Results for crystals of space group Cmmm: maximum atomic spin moment, mean nearest-neighbour distance, density and formation energy

The following table holds the maximum atomic spin moment, mean nearest-neighbour distance, density and formation energy of 8 crystals of space group Cmmm. Each value was obtained from an r2SCAN calculation in VASP 6.6.1.

| crystal | max. spin moment of an atom (μB) | mean nearest-neighbour distance (Å) | density (g/cm³) | formation energy (eV/atom) |
|---|---|---|---|---|
| LaNiPd4 | 0.8 | 2.665 | 9.8 | -0.5528 |
| Ta2NiO6 | 1.7 | 1.952 | 8.4 | -2.6698 |
| ZrHf2VO8 | 1.0 | 2.001 | 7.3 | -3.4968 |
| Nb3MoO8 | 2.0 | 2.010 | 5.9 | -2.6488 |
| BaMn3O4 | 4.1 | 2.069 | 4.9 | -2.0364 |
| Ti3VO8 | 1.0 | 1.937 | 4.3 | -3.1709 |
| Ca4TiRuO8 | 1.4 | 2.025 | 4.1 | -2.8795 |
| VSnS4 | 1.4 | 2.408 | 4.0 | -0.5948 |

Crystals with a larger mean nearest-neighbour distance tend to have a higher formation energy as well. The tendency does not hold for ZrHf2VO8 and Ta2NiO6. Although the mean nearest-neighbour distance is larger for ZrHf2VO8, at 2.001 Å compared with 1.952 Å, its formation energy of -3.4968 eV/atom is lower than the -2.6698 eV/atom of Ta2NiO6.